Computed band gap and electron affinity across films with (10-10) faces

So far, 11 films with (10-10) faces have been calculated with PBE in VASP 6.6.1, and their band gap and electron affinity are listed in the table.

| crystal | crystal structure | film | band gap (eV) | electron affinity (eV) |
|---|---|---|---|---|
| AlAuO2(10-10) | P6_3/mmc | 10.2 Å | 0.27 | 4.627 |
| KAlMo2O8(10-10) | P-3m1 | 9.7 Å | 0.57 | 5.762 |
| SiGe(10-10) | wurtzite | 6.8 Å, H-capped | 1.07 | 3.512 |
| CuCl(10-10) | wurtzite | 6.6 Å | 1.20 | 3.972 |
| ScAl2N3(10-10) | P-3m1 | 9.1 Å | 1.29 | 2.809 |
| CdTe(10-10) | wurtzite | 8.1 Å | 1.37 | 3.965 |
| GaP(10-10) | wurtzite | 6.7 Å | 1.56 | 3.766 |
| AlInS3(10-10) | R-3 | 5.5 Å | 1.75 | 4.618 |
| CaMgS2(10-10) | R-3m | 5.6 Å | 2.09 | 2.546 |
| Rb2SnF6(10-10) | P-3m1 | 16.1 Å | 5.13 | 2.276 |
| LuF3(10-10) | P-3m1 | 10.1 Å | 6.76 | 2.198 |

The largest electron affinity in the table belongs to KAlMo2O8(10-10), at 5.762 eV, and the smallest to LuF3(10-10), at 2.198 eV. Looking across the table, electron affinity tends to fall as band gap rises, although the trend is not strict. Against this trend, AlInS3(10-10) has a larger band gap than SiGe(10-10) (1.75 eV and 1.07 eV), but its electron affinity of 4.618 eV is larger than the 3.512 eV of SiGe(10-10). Averaged over the 4 crystals that contain aluminium, the electron affinity is 4.454 eV, compared with 3.176 eV for all others.